Crystals with the rock-salt structure: calculated elastic constant C44, bulk modulus, Fermi velocity and shear modulus

Below are 11 crystals with the rock-salt structure with their elastic constant C44, bulk modulus, Fermi velocity and shear modulus, as calculated using VASP 6.6.1 with PBEsol.

| crystal | C44 (GPa) | bulk modulus (GPa) | mean Fermi velocity (×10⁵ m/s) | shear modulus (GPa) |
|---|---|---|---|---|
| MnSe | 27.70 | 56.2 | 5.637 | 37.6 |
| GeSb | 20.81 | 69.9 | 14.333 | 36.5 |
| ScTe | 14.56 | 70.8 | 5.738 | 31.2 |
| VSe | 1.27 | 79.8 | 2.041 | 17.2 |
| TiGe | 5.40 | 120.6 | 3.560 | 29.5 |
| ThS | 9.02 | 132.0 | 6.401 | 40.0 |
| InC | 56.44 | 141.6 | 7.918 | 63.8 |
| CoSe | 16.89 | 147.2 | 4.021 | 35.6 |
| ZrB | 55.39 | 169.9 | 6.467 | 86.7 |
| HfB | 56.44 | 183.4 | 6.875 | 92.3 |
| MoC | 125.88 | 362.1 | 6.029 | 173.2 |

Of all entries, GeSb has the highest Fermi velocity at 14.333 ×10⁵ m/s, while VSe has the lowest at 2.041 ×10⁵ m/s. Fermi velocity and shear modulus tend to rise together here, with some exceptions.

Compare GeSb with MoC. The Fermi velocity of GeSb is higher (14.333 ×10⁵ m/s against 6.029 ×10⁵ m/s), yet its shear modulus (36.5 GPa) is lower than that of MoC (173.2 GPa). For the 3 entries that contain selenium, the mean Fermi velocity comes to 3.900 ×10⁵ m/s. For the rest it is 7.165 ×10⁵ m/s.